Surface energy and work function in films with (110) faces

Listed here are 15 films with (110) faces with their surface energy and work function, as calculated with PBEsol in SIESTA.

```
crystal        crystal structure    film  surface energy (J/m²)  work function (eV)
Hf6C5(110)                  C2/m  14.0 Å                   3.08                 2.4
ZrHf2CN2(110)               I4mm   9.1 Å                   1.81                 2.4
ScAg(110)              CsCl type   9.6 Å                   1.45                 3.1
LiMg(110)              CsCl type  14.5 Å                   0.81                 3.2
NbP(110)                  I4_1md   8.2 Å                   2.54                 3.9
Nb(110)                      bcc   4.6 Å                   2.47                 4.1
TaC(110)               rock salt   6.3 Å                   3.74                 4.1
TiNbRu2(110)             Heusler   4.4 Å                   2.48                 4.1
ZnCu(110)              CsCl type   6.2 Å                   1.87                 4.4
MnPtAs(110)         half-Heusler   8.4 Å                   1.38                 4.5
Al2NiRh(110)              P4/mmm   8.4 Å                   1.99                 4.7
CoNiSi2(110)              P4/mmm  11.8 Å                   1.17                 4.7
NiCu(110)                 P4/mmm  15.7 Å                   2.64                 4.7
MoSiGe(110)                 C2/m   6.0 Å                   2.24                 4.8
CdO(110)               rock salt   6.6 Å                   1.57                 4.8
```

No crystal here exceeds the surface energy of TaC(110), which is 3.74 J/m², and none falls below that of LiMg(110), which is 0.81 J/m². The surface energy does not follow the work function in any clear way here. Among the crystals that contain carbon, 3 in all, the surface energy averages 2.88 J/m². The remaining crystals average 1.88 J/m².